# Volume per atom and linear thermal expansion coefficient at 300 K of crystals that contain hafnium

The volume per atom and linear thermal expansion coefficient at 300 K reported here for 7 crystals that contain hafnium are calculated values. I obtained them with PBEsol, as implemented in VASP 6.6.1, and list them in the table.

```
crystal    structure  volume per atom (Å³)  linear thermal expansion at 300 K (×10⁻⁶/K)
HfGe3O8         Immm                 10.23                                         4.42
ScHf3B8       P6/mmm                  9.74                                         4.84
ScHfB4          Pmmm                  9.77                                         5.07
Sc3HfB8       P6/mmm                  9.81                                         5.33
Hf3TiN4       P4/mmm                 10.91                                         6.36
HfPdRuSi2      I-4m2                 15.10                                         8.32
HfAlCu2      Heusler                 14.42                                        10.87
```

As a rule, though not without exception, a crystal with a larger linear thermal expansion coefficient at 300 K also has a larger volume per atom here. I find a departure from this tendency in ScHfB4 and HfGe3O8. The linear thermal expansion coefficient at 300 K is 5.07 ×10⁻⁶/K for ScHfB4 and 4.42 ×10⁻⁶/K for HfGe3O8, so it is larger for ScHfB4, yet the volume per atom of ScHfB4, 9.77 Å³, is smaller than the 10.23 Å³ of HfGe3O8. Splitting the table, the 3 crystals that contain boron average 9.77 Å³ in volume per atom, while the others average 12.66 Å³. The volume per atom ranges from 9.74 Å³ for ScHf3B8 to 15.10 Å³ for HfPdRuSi2.